The following table gives the c-axis product of resistivity and mean free path, phonon-limited resistivity at 300 K and minimum optical phonon frequency of 17 crystals of space group I4/mmm, as calculated with PBEsol in the unnamed code.

| crystal | c-axis product of resistivity and mean free path (×10⁻¹⁶ Ω m²) | resistivity from phonons at 300 K (μΩ cm) | min. optical phonon at Γ (cm⁻¹) |
|---|---|---|---|
| BaRu2As2 | 31.09 | 26.09 | 81.39 |
| Zr3In | 20.41 | 46.59 | 127.47 |
| InCuPd2 | 7.47 | 3.43 | 124.00 |
| LaRu2Ge2 | 9.50 | 17.45 | 104.82 |
| Zr3CN2 | 14.57 | 13.11 | 176.59 |
| V2W | 5.85 | 13.08 | 210.47 |
| MgZr3 | 29.93 | 51.15 | 109.74 |
| Ta2Mo3 | 9.01 | 5.18 | 92.74 |
| AgPd3 | 8.81 | 13.38 | 138.09 |
| CuAg3 | 7.93 | 2.06 | 111.27 |
| ZrCu2Si2 | 25.52 | 22.77 | 151.92 |
| Nb2Mo3 | 8.89 | 4.95 | 113.04 |
| NbMo2 | 8.89 | 4.79 | 193.78 |
| TiNbAl2 | 8.86 | 24.76 | 161.77 |
| PtRhRu2 | 3.72 | 7.81 | 164.81 |
| Hf2Au | 21.75 | 27.45 | 84.59 |
| Cu2Ir | 17.77 | 10.70 | 130.48 |

The c-axis product of resistivity and mean free path and the phonon-limited resistivity at 300 K tended to rise together: where the c-axis product of resistivity and mean free path was larger, the phonon-limited resistivity at 300 K was usually higher as well. This did not hold for Cu2Ir and TiNbAl2. The c-axis product of resistivity and mean free path of Cu2Ir, 17.77 ×10⁻¹⁶ Ω m², exceeded that of TiNbAl2, 8.86 ×10⁻¹⁶ Ω m², but the phonon-limited resistivity at 300 K of Cu2Ir was lower, at 10.70 μΩ cm against 24.76 μΩ cm.